For 12 films that contain titanium, the density of states near the Fermi level and mean nearest-neighbour distance were computed with VASP using PBEsol. The values are collected in the table below.

| crystal | crystal structure | film | DOS within 0.2 eV of the Fermi level (states/eV per atom) | mean nearest-neighbour distance (Å) |
|---|---|---|---|---|
| Ti2CN(11-20) | R-3m | 7.5 Å | 0.3 | 2.04 |
| ZrTi4N5(001) | Immm | 15.2 Å | 0.5 | 2.06 |
| TiMoN2(11-20) | P-6m2 | 8.5 Å | 0.5 | 2.06 |
| Ti2WSi3Ge3(100) | – | 8 Å, Ge at the surface | 0.5 | 2.57 |
| TiSi(100) | – | 10 Å, Si at the surface | 0.6 | 2.44 |
| TiIrSi2(100) | P2_1/m | 9.2 Å | 0.7 | 2.43 |
| Ti2N(001) | I4_1/amd | 6.6 Å | 0.7 | 2.03 |
| TiNi3(111) | Cu3Au type | 8.2 Å | 0.9 | 2.45 |
| TiMo(010) | Cmmm | 13.9 Å | 1.2 | 2.64 |
| Ti5Ni3Pt2(010) | – | 10 Å, Pt at the surface | 1.2 | 2.48 |
| TiTaAl2(110) | Pmmm | 4.6 Å | 1.3 | 2.74 |
| Ti2AlMo(110) | Heusler | 4.4 Å | 1.6 | 2.57 |

The highest density of states near the Fermi level in the table, 1.6 states/eV per atom, belongs to Ti2AlMo(110), whereas Ti2CN(11-20) has the lowest, 0.3 states/eV per atom. Where the mean nearest-neighbour distance is larger, the density of states near the Fermi level is usually higher too. A comparison of Ti2WSi3Ge3(100) with TiIrSi2(100) runs the other way. With 2.57 Å against 2.43 Å, the mean nearest-neighbour distance of Ti2WSi3Ge3(100) is larger, while its density of states near the Fermi level, 0.5 states/eV per atom against 0.7 states/eV per atom, is lower. Splitting the table, one finds a mean density of states near the Fermi level of 0.5 states/eV per atom among the 4 crystals that contain nitrogen and of 1.0 states/eV per atom among the others.